## Crystals of four elements: maximum zone-centre phonon frequency without LO shift, formation energy and volume per atom

For 10 crystals of four elements, we calculated the maximum zone-centre phonon frequency without LO shift, formation energy and volume per atom. The calculations used PET-OMAD-S and were carried out in UPET 0.3.1.

| crystal | max. phonon at Γ, no LO shift (cm⁻¹) | formation energy (eV/atom) | volume per atom (Å³) |
|---|---|---|---|
| Y2AlBN4 (Pmm2) | 932.0 | -0.925 | 12.3 |
| ZrSi3Ge2C2 (Cmm2) | 765.5 | 0.128 | 16.1 |
| YAl2Ga3N6 (Cm) | 743.6 | -0.982 | 12.0 |
| YAlGa2N4 (P3m1) | 730.3 | -0.924 | 12.7 |
| Ti2VCN2 (P-3m1) | 683.7 | -1.387 | 9.2 |
| Sc4AlInN6 (Cm) | 672.5 | -1.525 | 10.9 |
| AlIn5As2N4 (Cm) | 641.7 | -0.065 | 18.2 |
| Ga5In2Sb5P2 (Cm) | 321.9 | -0.128 | 27.3 |
| Mg2Zn2TeSe3 (Pm) | 299.4 | -0.854 | 25.7 |
| Ca2Ge2Te3Se3 (Cm) | 209.4 | -0.675 | 27.6 |

The formation energy and the volume per atom mostly move together. A higher formation energy usually comes with a larger volume per atom. The tendency does not hold for ZrSi3Ge2C2 and Ca2Ge2Te3Se3. Of the two, ZrSi3Ge2C2 has the higher formation energy, at 0.128 eV/atom compared with -0.675 eV/atom. But its volume per atom of 16.1 Å³ is smaller than the 27.6 Å³ of Ca2Ge2Te3Se3. Split the table in two. The 6 crystals that contain nitrogen average -0.968 eV/atom in formation energy, and the remaining ones average -0.382 eV/atom. ZrSi3Ge2C2 has the highest formation energy in the table. The lowest belongs to Sc4AlInN6.